## Calculated band gap and net spin moment per atom for crystals that contain chromium

We look at 11 crystals that contain chromium in this table. The band gap and net spin moment per atom were calculated with HSE06, using VASP. The geometry of each crystal was relaxed earlier, using PBE. The column for mean atomic mass needs no calculation. The formula gives it directly.

```
crystal     structure  mean atomic mass (u)  band gap (eV)  net moment per atom (μB)
MnCrSe2        P4/mmm                    66           0.00                     2.249
CrSe         wurtzite                    65           0.00                     2.000
Cr2TeSe         P-3m1                    78           0.00                     2.000
VCrTe3            R-3                    97           0.00                     1.013
ZnCr2Se4       spinel                    69           1.19                     0.857
KCrF3            C2/m                    30           3.43                     0.800
CrGaO3            R3c                    34           4.24                     0.600
ScCrO3            R3c                    29           4.16                     0.600
VCrO4            Cmcm                    28           3.11                     0.500
VCrO4            Cmmm                    28           0.00                     0.500
SrNbCrPbO6      F-43m                    54           3.21                     0.300
```

Of all crystals here, MnCrSe2 has the largest net spin moment per atom: 2.249 μB. SrNbCrPbO6 has the smallest net spin moment per atom: 0.300 μB. Compare the net spin moment per atom with the mean atomic mass. On the whole, a larger net spin moment per atom comes with a higher mean atomic mass.

The tendency does not always hold. For MnCrSe2 the net spin moment per atom is 2.249 μB, for VCrTe3 it is 1.013 μB. The mean atomic mass of MnCrSe2 is 66 u, which is lower than the 97 u of VCrTe3. The 4 crystals that contain selenium have a mean net spin moment per atom of 1.776 μB. For the others the mean is 0.616 μB.